### Maximum gap near the Fermi level and maximum shift of a host atom for carbon vacancies

The maximum gap near the Fermi level and maximum shift of a host atom below were calculated for 10 carbon vacancies with PBEsol, using Quantum ESPRESSO 7.5.

| crystal | crystal structure | defect | max. gap near the Fermi level (eV) | max. shift of a host atom (Å) |
|---|---|---|---|---|
| Si2CO6 | C2 | C vacancy, cell of 35 atoms | 4.73 | 0.35 |
| Si2CSO | Cc | C vacancy, cell of 29 atoms | 1.91 | 0.61 |
| Si5SnC6 | P31m | C vacancy (site 2 of 3), cell of 35 atoms | 1.25 | 0.02 |
| MnCO3 | R-3c | C vacancy, cell of 39 atoms | 0.62 | 0.47 |
| SiC | P6_3mc | C vacancy (site 2 of 2), cell of 31 atoms | 0.57 | 0.10 |
| ZrSiC2 | R3m | C vacancy (next to 1 Si), +3.6% biaxial strain in the (0001) plane, cell of 27 atoms | 0.46 | 0.45 |
| SnC | wurtzite | C vacancy, cell of 35 atoms | 0.38 | 0.08 |
| VAlC2 | P6_3mc | C vacancy (next to 3 Al and 1 V), cell of 31 atoms | 0.30 | 0.76 |
| GeC3 | P-4m2 | C vacancy (next to 2 C), cell of 31 atoms | 0.29 | 0.33 |
| GePbC2 | P-4m2 | C vacancy, cell of 31 atoms | 0.28 | 0.22 |

Maximum shift of a host atom and maximum gap near the Fermi level are not clearly related in these data. The maximum gap near the Fermi level is largest for the C vacancy in Si2CO6, at 4.73 eV, and smallest for the C vacancy in GePbC2, at 0.28 eV. The 3 crystals that contain oxygen have a mean maximum gap near the Fermi level of 2.42 eV. The others average 0.50 eV.